Results for crystals that contain oxygen: elastic constant C11 and elastic constant C44

The following table holds calculated elastic constant C11 and elastic constant C44 for 7 crystals that contain oxygen. The calculations used MACE-MPA-0 and were run in MACE. The mean atomic mass requires no calculation of the crystal. It follows from the formula alone.

```json
[
  {"crystal": "Zr2HfSiO8", "structure": "I-4m2", "mean atomic mass (u)": 43.08, "C11 (GPa)": 124.7, "C44 (GPa)": 2.43},
  {"crystal": "Al4As3PO16", "structure": "I-4", "mean atomic mass (u)": 25.82, "C11 (GPa)": 42.3, "C44 (GPa)": 16.01},
  {"crystal": "CaBiAsO6", "structure": "P312", "mean atomic mass (u)": 46.66, "C11 (GPa)": 226.8, "C44 (GPa)": 39.44},
  {"crystal": "YAlGaBiO6", "structure": "R3", "mean atomic mass (u)": 49.06, "C11 (GPa)": 288.1, "C44 (GPa)": 64.91},
  {"crystal": "Sr2TiReO6", "structure": "Fm-3m", "mean atomic mass (u)": 50.53, "C11 (GPa)": 295.3, "C44 (GPa)": 66.17},
  {"crystal": "ScGa3O6", "structure": "R3", "mean atomic mass (u)": 35.01, "C11 (GPa)": 317.4, "C44 (GPa)": 66.57},
  {"crystal": "BaSr2Hf3O9", "structure": "P4/mmm", "mean atomic mass (u)": 66.14, "C11 (GPa)": 321.6, "C44 (GPa)": 85.12}
]
```

The highest elastic constant C44 in the table belongs to BaSr2Hf3O9, the lowest elastic constant C44 to Zr2HfSiO8. In most cases, where the elastic constant C11 is higher, the elastic constant C44 is higher too. Compare Zr2HfSiO8 and Al4As3PO16: the first has the higher elastic constant C11, 124.7 GPa against 42.3 GPa, but its elastic constant C44 is lower, 2.43 GPa against 16.01 GPa.